**Log entry: maximum shift of a host atom and outward shift of the neighbours of point defects in crystals that contain titanium**

For 15 point defects in crystals that contain titanium I ran PBE calculations in VASP 6.6.1 to get the maximum shift of a host atom and outward shift of the neighbours. The values are in the table.

```
crystal	crystal structure	defect	max. shift of a host atom (Å)	mean outward shift of neighbours (Å)
TiIrO4	I-4m2	Ir-on-Ti antisite, cell of 30 atoms	0.052	0.02
Sc3TiN4	Pm-3m	Sc-on-Ti antisite, cell of 32 atoms	0.062	0.06
TiPtSi	I-4m2	Si vacancy, −0.8% biaxial strain in the (001) plane, cell of 23 atoms	0.062	0.06
TiN	rock salt	N vacancy, cell of 31 atoms	0.087	0.09
SrTi2PbO6	Pmm2	O vacancy (site 1 of 4), cell of 29 atoms	0.101	0.08
ZrHfTi2O8	I-4m2	Zr-on-Ti antisite (site 2 of 2), cell of 36 atoms	0.127	0.11
Mg2TiGeO6	R3	Mg-on-Ge antisite, cell of 40 atoms	0.171	0.13
Zr2HfTiO8	I-4	O vacancy (4-fold site), cell of 23 atoms	0.176	-0.13
TiNbO4	I-4m2	Ti vacancy, cell of 29 atoms	0.202	0.18
NaTiSi2O6	C2/c	O vacancy (site 2 of 3), cell of 39 atoms	0.220	-0.21
BaTiO3	C222_1	O vacancy (site 5 of 5), cell of 29 atoms	0.257	0.12
TiSe2	–	Se vacancy, sheet, cell of 35 atoms	0.400	0.40
Ba2SrTi3O9	P4mm	Ti vacancy (site 2 of 3), cell of 29 atoms	0.468	0.13
TiWO5	Pmc2_1	O vacancy (site 5 of 5), cell of 27 atoms	0.710	0.47
Ti3NbO8	Pmm2	Ti vacancy (site 1 of 3), cell of 23 atoms	1.201	0.31
```

Where the outward shift of the neighbours is larger, the maximum shift of a host atom is usually larger too. The rule is not strict. Compare the N vacancy in TiN and the O vacancy in NaTiSi2O6. The outward shift of the neighbours of the N vacancy in TiN is larger (0.09 Å against −0.21 Å), and still its maximum shift of a host atom is smaller (0.087 Å against 0.220 Å). The same kind of break shows up for the O vacancy in SrTi2PbO6 and the O vacancy in Zr2HfTiO8. With 0.08 Å, the O vacancy in SrTi2PbO6 has a larger outward shift of the neighbours than the O vacancy in Zr2HfTiO8 with −0.13 Å, but the O vacancy in SrTi2PbO6 ends up with the smaller maximum shift of a host atom, 0.101 Å versus 0.176 Å. I get the smallest maximum shift of a host atom for the Ir-on-Ti antisite in TiIrO4 (0.052 Å) and the largest maximum shift of a host atom for the Ti vacancy in Ti3NbO8 (1.201 Å).